**Calculated change in volume per atom, substitution energy and distance to the site's neighbours for sulfur-doped crystals**

For 12 sulfur-doped crystals, change in volume per atom, substitution energy and distance to the site's neighbours were calculated with PET-OMat-S in UPET, and the table gives the results.

| crystal | crystal structure | defect | change in volume (%) | substitution energy (eV) | mean distance to neighbours (Å) |
|---|---|---|---|---|---|
| KCdSb | P4/nmm | S-doped, cell of 24 atoms | -0.9 | -0.6 | 2.9260 |
| Si2GeSn | P3m1 | S-doped, cell of 36 atoms | -1.4 | 0.1 | 2.6322 |
| CdGeP2 | I-42d | S-doped, cell of 32 atoms | 0.5 | -0.1 | 2.5797 |
| MnCdSe2 | Cm | S-doped, cell of 32 atoms | -0.9 | -0.1 | 2.5382 |
| Mg4AsCl5 | P-62m | S-doped, cell of 30 atoms | 1.5 | 1.4 | 2.3700 |
| ZrTi2CN2 | I4mm | S-doped, cell of 30 atoms | 3.9 | 2.9 | 2.4080 |
| Ge3N4 | Fd-3m | S-doped, cell of 28 atoms | 4.5 | 1.6 | 2.2880 |
| Ti3Se4 | P6_3/m | S-doped, cell of 28 atoms | -0.7 | -0.4 | 2.4737 |
| In5AsP4 | R3m | S-doped, cell of 30 atoms | 0.5 | -0.4 | 2.6926 |
| CdGeAs2 | I-42d | S-doped, cell of 32 atoms | 0.0 | -0.2 | 2.6088 |
| Sr5TeSe4 | I4/m | S-doped, cell of 40 atoms | -0.5 | -0.1 | 3.1200 |
| TaNb3N4 | P-6m2 | S-doped, cell of 32 atoms | 2.6 | 2.5 | 2.3658 |

Where the distance to the site's neighbours is larger, the substitution energy is mostly lower. The tendency fails for S-doped Si2GeSn and S-doped Ti3Se4: distance to the site's neighbours 2.6322 Å against 2.4737 Å, substitution energy 0.1 eV against -0.4 eV. The crystal with the larger distance to the site's neighbours, S-doped Si2GeSn, has the higher substitution energy.

The 3 crystals that contain nitrogen have a mean substitution energy of 2.3 eV, the others one of 0.0 eV. The substitution energy is highest for S-doped ZrTi2CN2 and lowest for S-doped KCdSb.